The table lists 20 crystals that contain aluminium together with their formation energy, minimum direct gap and mean nearest-neighbour distance. All values were calculated with WC in SIESTA.

```
crystal	formation energy (eV/atom)	minimum direct gap (eV)	mean nearest-neighbour distance (Å)
Al4In2Sb3As3 (Cm)	-0.2297	0.334	2.57
Al3GaOs2 (C2)	-0.4422	0.914	2.58
Al2Ga3InP6 (P3m1)	-0.4011	0.945	2.39
ScAlGaInN4 (P2/m)	-0.9578	0.957	2.15
AlIn3P4 (R3m)	-0.2757	1.014	2.48
Al3SbAsP (Imm2)	-0.3603	1.133	2.48
Sc5Al2N7 (R-3m)	-2.0749	1.231	2.17
Al5AsP4 (I-4m2)	-0.5786	1.501	2.39
ScAlGaInS6 (R3)	-1.0996	1.573	2.45
AlGaIn2O6 (Cm)	-2.0247	1.788	1.93
Al2AsP (R3m)	-0.5288	2.172	2.41
ScAlCu2O4 (P-3m1)	-2.2999	2.332	1.89
Sc2AlBiO6 (R3)	-2.9493	2.471	2.02
AlGa2N3 (P6_3mc)	-1.0682	2.475	1.93
Al5InN6 (Cm)	-1.3806	2.653	1.91
AlBiO3 (R3c)	-2.3163	2.712	2.00
TaAlO4 (Pbcn)	-3.0800	3.279	1.89
Al2SiGeO7 (Cm)	-2.6960	3.443	1.71
Al2GaB3N6 (P3m1)	-1.1142	3.659	1.67
LiAlO2 (P4_12_12)	-2.7614	4.507	1.82
```

For the minimum direct gap, the two ends of the range are LiAlO2 and Al4In2Sb3As3. LiAlO2 sits at the top with 4.507 eV, and Al4In2Sb3As3 sits at the bottom with 0.334 eV. Sorting the rows by minimum direct gap reveals a pattern. Crystals whose minimum direct gap is larger tend to have a mean nearest-neighbour distance that is smaller, though not in every case. ScAlGaInS6 and ScAlGaInN4 go against this tendency. ScAlGaInS6 has the larger minimum direct gap of the two (1.573 eV and 0.957 eV), but its mean nearest-neighbour distance of 2.45 Å is larger than that of ScAlGaInN4, which is 2.15 Å. It helps to look at a subset. Among the crystals, 7 contain oxygen. Their mean minimum direct gap is 2.933 eV, against 1.582 eV for the remaining ones.